**Point defects in crystals that contain cadmium, distance to the site's neighbours and change in volume per atom**

The table lists distance to the site's neighbours and change in volume per atom for 14 point defects in crystals that contain cadmium, all computed with SevenNet-l3i5+D3(BJ) in SevenNet.

| crystal | crystal structure | defect | mean distance to neighbours (Å) | change in volume (%) |
|---|---|---|---|---|
| HgCdSe2 | P-4m2 | 25% Bi | 2.8259 | 7.44 |
| Mg2ZnCdO4 | P4mm | Au-doped, cell of 32 atoms | 2.3291 | 2.90 |
| ZnCdTeSe | Pmm2 | 12.5% Bi | 2.7906 | 1.97 |
| CdPSe3 | R-3 | 25% S | 2.2704 | 0.10 |
| MnCd2S3 | P3m1 | 12.5% In | 2.4935 | -0.16 |
| CdHgS2 | P-4m2 | Au-doped, cell of 32 atoms | 2.5019 | -0.33 |
| ZnCdO2 | P3m1 | 11.1% In | 2.0739 | -0.37 |
| Cd3SeS2 | P3m1 | Mn-doped, cell of 36 atoms | 2.5160 | -0.86 |
| HgCdTe2 | R3m | Li-doped, cell of 28 atoms | 2.6635 | -1.32 |
| CdTe | wurtzite | 12.5% Ge | 2.5913 | -1.74 |
| Zn3CdO4 | Pm | Cu-doped, cell of 32 atoms | 1.9900 | -2.32 |
| CdP2 | I4_122 | Al-doped, cell of 24 atoms | 2.4384 | -2.42 |
| CdPbI4 | R-3m | Al-doped, cell of 24 atoms | 2.8286 | -2.76 |
| CdS | wurtzite | 25% Ti | 2.4086 | -4.61 |

The largest change in volume per atom belongs to HgCdSe2 with 25% Bi (7.44 %) and the smallest to CdS with 25% Ti (-4.61 %). Sorting by the distance to the site's neighbours does not sort the change in volume per atom in any clear way.